Formation energy and maximum zone-centre phonon frequency without LO shift in crystals of space group P6_3mc

CP2K calculations with PBE provided the formation energy and maximum zone-centre phonon frequency without LO shift of the 9 crystals of space group P6_3mc in the table.

```
crystal  formation energy (eV/atom)  max. phonon at Γ, no LO shift (cm⁻¹)
TiSiO4                       −2.821                                1106.5
SnSiO4                       −1.775                                1101.1
Cd2SeS                       −0.673                                 276.3
SiGe3                         0.033                                 380.9
TaGaC2                        0.217                                 793.1
WSiC2                         0.276                                 763.5
NbGaC2                        0.303                                 775.6
WC                            0.444                                 704.1
TaInC2                        0.457                                 849.0
```

For these crystals, the formation energy and the maximum zone-centre phonon frequency without LO shift appear unrelated. The mean formation energy is 0.339 eV/atom for the 5 crystals that contain carbon and −1.309 eV/atom for the rest. Of the crystals listed, TaInC2 has the highest formation energy (0.457 eV/atom) and TiSiO4 the lowest (−2.821 eV/atom).